For 8 films with (010) faces that contain molybdenum, the table gives the mean nearest-neighbour distance and work function as obtained from PBEsol calculations carried out with GPAW 26.7.0.

| crystal | crystal structure | film | mean nearest-neighbour distance (Å) | work function (eV) |
|---|---|---|---|---|
| Nb2WMo3(010) | Cmm2 | 9.0 Å | 2.6882 | 4.63 |
| WMo(010) | Cmmm | 11.1 Å | 2.6608 | 4.71 |
| Al2WMoSi2(010) | – | 8 Å, Al at the surface | 2.5905 | 3.32 |
| AlMo3(010) | Immm | 4.4 Å | 2.5855 | 4.81 |
| Zr3Ru2MoSi3(010) | Amm2 | 5.9 Å | 2.5392 | 4.00 |
| MoAsP(010) | Cmc2_1 | 11.5 Å | 2.3704 | 4.79 |
| WMoO4(010) | Cmmm | 3.5 Å | 1.9491 | 5.55 |
| MoSi2C3(010) | Imm2 | 9.6 Å | 1.8445 | 5.24 |

The work function ranges from 3.32 eV for Al2WMoSi2(010) to 5.55 eV for WMoO4(010). On the whole, the work function is smaller where the mean nearest-neighbour distance is larger. The trend does not hold for Nb2WMo3(010) and Al2WMoSi2(010). With 2.6882 Å, Nb2WMo3(010) has the larger mean nearest-neighbour distance (against 2.5905 Å for Al2WMoSi2(010)), but its work function is larger: 4.63 eV against 3.32 eV. One more exception involves WMo(010) and Zr3Ru2MoSi3(010). If we compare the two, the mean nearest-neighbour distance of WMo(010) is larger, 2.6608 Å against 2.5392 Å. Its work function, however, is larger: 4.71 eV for WMo(010) and 4.00 eV for Zr3Ru2MoSi3(010). Averaged over the 3 crystals that contain silicon, the work function is 4.19 eV. For the remaining crystals the mean is 4.90 eV.